## Computed distance to the site's neighbours and change in volume per atom of selected point defects in crystals that contain titanium

For 15 point defects in crystals that contain titanium, the distance to the site's neighbours and change in volume per atom were calculated with PBEsol using the unnamed plane-wave code. The results are given in the table.

| crystal | crystal structure | defect | mean distance to neighbours (Å) | change in volume (%) |
|---|---|---|---|---|
| HfTiSi4 | F222 | Mo-doped, cell of 36 atoms | 2.6687 | −1.635 |
| ZrTiCoSi2 | I-4m2 | Nb-doped, cell of 25 atoms | 3.0551 | −1.131 |
| TiNi4GeO8 | F-43m | 12.5% N | 1.8793 | −1.045 |
| Ti | hcp | Cu-doped, cell of 36 atoms | 2.8260 | −0.970 |
| TiTaSi2Ge2 | C2 | Nb-doped, cell of 36 atoms | 2.8817 | 0.049 |
| TiCo3 | Cu3Au type | Ni-doped, cell of 32 atoms | 2.5026 | 0.083 |
| Ti2GaN | P6_3/mmc | 12.5% C | 2.0768 | 0.674 |
| Ti5Sn3 | P6_3/mcm | Zr-doped, cell of 32 atoms | 3.2182 | 0.809 |
| Ti3AlC | Pm-3m | Zr-doped, cell of 40 atoms | 2.1777 | 1.199 |
| TiNbGe2 | Amm2 | 25% Ag | 2.8766 | 1.455 |
| Na2TiCuS4 | P-6m2 | 25% Cl | 2.3430 | 1.892 |
| TiNbO4 | I-4m2 | Hf-doped, cell of 30 atoms | 2.0698 | 2.359 |
| Ba3TiTa2O9 | P-3m1 | Cl-doped, cell of 45 atoms | 2.3853 | 2.577 |
| TiW2CN2 | P-6m2 | Bi-doped, cell of 24 atoms | 2.3564 | 3.981 |
| Hf2Ti3C2N3 | R3m | 16.7% Cl | 2.7087 | 6.487 |

Sorting the crystals by distance to the site's neighbours does not produce any clear ordering in change in volume per atom. With distance to the site's neighbours values of 2.6687 Å and 2.7087 Å, Mo-doped HfTiSi4 and Hf2Ti3C2N3 with 16.7% Cl are nearly identical in this respect, yet their change in volume per atom values, −1.635 % and 6.487 %, differ clearly. The 3 crystals that contain carbon have a mean change in volume per atom of 3.889 %, compared with 0.426 % for the others. The change in volume per atom ranges from −1.635 % for Mo-doped HfTiSi4 to 6.487 % for Hf2Ti3C2N3 with 16.7% Cl.